Properties of crystals of space group P4/mmm: basal-plane product of resistivity and mean free path and c-axis Drude plasma energy

Listed here are basal-plane product of resistivity and mean free path and c-axis Drude plasma energy for 8 crystals of space group P4/mmm. The values were obtained from calculations with PBE in FLEUR MaX-R8.1. All structures had previously been relaxed using PBEsol.

| crystal | basal-plane product of resistivity and mean free path (×10⁻¹⁶ Ω m²) | c-axis Drude plasma energy (eV) |
|---|---|---|
| AlCu | 9.43 | 9.0 |
| NiTc | 4.41 | 6.7 |
| AlIn | 6.16 | 12.8 |
| AgAu | 9.07 | 8.4 |
| LiAg | 9.44 | 7.7 |
| CuIr | 4.02 | 6.2 |
| RhIr | 3.58 | 9.8 |
| AuPd | 8.22 | 6.2 |

The basal-plane product of resistivity and mean free path ranges from 3.58 ×10⁻¹⁶ Ω m² for RhIr to 9.44 ×10⁻¹⁶ Ω m² for LiAg. Within this set, the c-axis Drude plasma energy and the basal-plane product of resistivity and mean free path vary without a clear connection.